The table below lists 10 crystals of space group P-3m1 with their volume per atom and maximum zone-centre phonon frequency without LO shift. All values were calculated with PET-OMAD-S in UPET.

```
crystal   volume per atom (Å³)  max. phonon at Γ, no LO shift (cm⁻¹)
Sc3Ge2Cl                  20.2                                270.52
Al2Ni                     13.5                                355.68
Pb3SeS2                   26.6                                204.66
Cu2AuCl3                  16.9                                211.49
CaMg2Bi2                  29.4                                231.10
La2S3                     26.1                                234.19
Cu3Pt2                    14.8                                259.21
TiMoN2                     9.6                                587.40
CaHg2Bi2                  29.5                                163.43
Ge3Sn                     25.6                                264.47
```

Among these crystals, CaHg2Bi2 has the largest volume per atom (29.5 Å³) and TiMoN2 the smallest (9.6 Å³). If you compare pairs of crystals, the one with the larger volume per atom mostly has the lower maximum zone-centre phonon frequency without LO shift. The tendency does not hold for Sc3Ge2Cl and Cu3Pt2. The volume per atom of Sc3Ge2Cl is 20.2 Å³ and that of Cu3Pt2 is 14.8 Å³, but the maximum zone-centre phonon frequency without LO shift of Sc3Ge2Cl (270.52 cm⁻¹) is higher than that of Cu3Pt2 (259.21 cm⁻¹).